For 7 films that contain molybdenum, the density of states near the Fermi level and work function below were calculated with r2SCAN in VASP. All crystal structures had first been relaxed with PBEsol.

```
crystal        crystal structure    film  DOS within 0.2 eV of the Fermi level (states/eV per atom)  work function (eV)
Mo2Si3Ge(010)               Amm2   4.6 Å                                                       0.58                4.24
ReMo2(100)                  Fmmm   6.2 Å                                                       0.57                3.97
TaMo(100)                   Cmmm  11.2 Å                                                       1.08                3.87
AlMoB(001)                  Cmcm   4.6 Å                                                       0.62                4.37
TiMo2(001)                  Fmmm  13.1 Å                                                       0.97                4.79
WMoN(110)                 I4_1md   7.5 Å                                                       0.52                4.25
VMoN2(10-10)               P-3m1   7.2 Å                                                       0.59                4.38
```

At 1.08 states/eV per atom, the density of states near the Fermi level of TaMo(100) is the highest. At 0.52 states/eV per atom, that of WMoN(110) is the lowest. Sorting by work function does not sort the crystals by density of states near the Fermi level in any clear way.